# Overview of the calculated Fermi velocity and lattice parameter a of crystals with the Heusler structure

The table lists the calculated Fermi velocity and lattice parameter a of 15 crystals with the Heusler structure. All values were obtained with WC in Quantum ESPRESSO.

| crystal | mean Fermi velocity (×10⁵ m/s) | a (Å) |
|---|---|---|
| LiY2Pt | 3.2 | 6.9673 |
| MnNi2Sn | 4.6 | 5.9814 |
| CrAlFe2 | 1.2 | 5.6035 |
| ScAlAg2 | 6.1 | 6.5194 |
| Sc2ZnIr | 5.2 | 6.4764 |
| MgNi2Sn | 6.6 | 6.1099 |
| LiSc2Pt | 2.3 | 6.5342 |
| AlFe2Mo | 1.8 | 5.7871 |
| Ni2AgSn | 6.3 | 6.1044 |
| AlFe2W | 1.9 | 5.8014 |
| ZrCo2Sn | 3.6 | 6.2107 |
| ScCdAg2 | 5.3 | 6.6505 |
| Sc2ZnPd | 4.7 | 6.5748 |
| Al2CuAg | 9.1 | 6.1643 |
| Al2CoCu | 5.6 | 5.7729 |

A systematic dependence of the Fermi velocity on the lattice parameter a cannot be identified from these data. The lattice parameter a is largest for LiY2Pt (6.9673 Å) and smallest for CrAlFe2 (5.6035 Å). When the crystals are divided according to whether they contain iron, the mean lattice parameter a is 5.7307 Å for the 3 that do and 6.3388 Å for those that do not. The lattice parameter a of AlFe2Mo is 5.7871 Å, close to the 5.7729 Å of Al2CoCu, whereas the Fermi velocity is 1.8 ×10⁵ m/s for AlFe2Mo and 5.6 ×10⁵ m/s for Al2CoCu.